### Crystals of space group I4/mmm that contain oxygen: calculated mean nearest-neighbour distance, elastic constant C13 and Debye temperature

Using r2SCAN within the unnamed code, we calculated the mean nearest-neighbour distance, elastic constant C13 and Debye temperature of 9 crystals of space group I4/mmm that contain oxygen. The results are collected in the table.

| crystal | mean nearest-neighbour distance (Å) | C13 (GPa) | elastic Debye temperature (K) |
|---|---|---|---|
| Ba8Sb4H2O | 2.9479 | 17.19 | 209 |
| Ba8As4H2O | 2.8411 | 18.63 | 211 |
| Ba2Fe2H2Se2O | 2.4667 | 39.11 | 307 |
| Ba2Fe2Se2OF2 | 2.4656 | 48.03 | 310 |
| Ba3Zr2O7 | 2.2635 | 73.66 | 447 |
| Ba3Sn2O7 | 2.2364 | 76.62 | 422 |
| LiAgO | 1.9757 | 42.84 | 305 |
| BaO2 | 1.8832 | 35.57 | 346 |
| SrO2 | 1.8567 | 41.54 | 442 |

The elastic constant C13 generally follows the Debye temperature, being higher in crystals whose Debye temperature is higher. This tendency is not without exceptions. Although BaO2 has the higher Debye temperature (346 K against 305 K for LiAgO), its elastic constant C13 of 35.57 GPa is lower than that of LiAgO, 42.84 GPa. A similar Debye temperature does not imply a similar elastic constant C13, as the case of Ba3Zr2O7 (447 K, 73.66 GPa) and SrO2 (442 K, 41.54 GPa) shows.